### The band gap, effective electron mass and formation energy of crystals of space group Cm that contain oxygen

For 6 crystals of space group Cm that contain oxygen, the band gap, effective electron mass and formation energy were calculated with PBEsol, using VASP. The results are collected in the table that follows. Unlike the other columns, the mean atomic mass was not calculated but derived from each formula.

```
crystal,band gap (eV),mean atomic mass (u),electron mass (mₑ),formation energy (eV/atom)
Mg2ZnCdO4,0.68,36,0.207,-1.953
Zn4S3O,0.69,47,0.155,-0.903
Si4GeSn2PbO16,1.53,37,0.306,-2.047
Y3AlSi6N8O6,2.35,28,0.514,-2.048
ScTaNbAlO8,3.36,39,1.152,-3.078
Na3LiC2O6,3.90,16,0.670,-1.790
```

A larger effective electron mass usually goes along with a lower formation energy, although the pattern is not strict. The tendency does not hold everywhere. For Na3LiC2O6, the effective electron mass is 0.670 mₑ, above the 0.306 mₑ of Si4GeSn2PbO16, but the formation energy of Na3LiC2O6, -1.790 eV/atom, is higher than that of Si4GeSn2PbO16, -2.047 eV/atom. The spread in formation energy is bounded by ScTaNbAlO8, at -3.078 eV/atom, and Zn4S3O, at -0.903 eV/atom.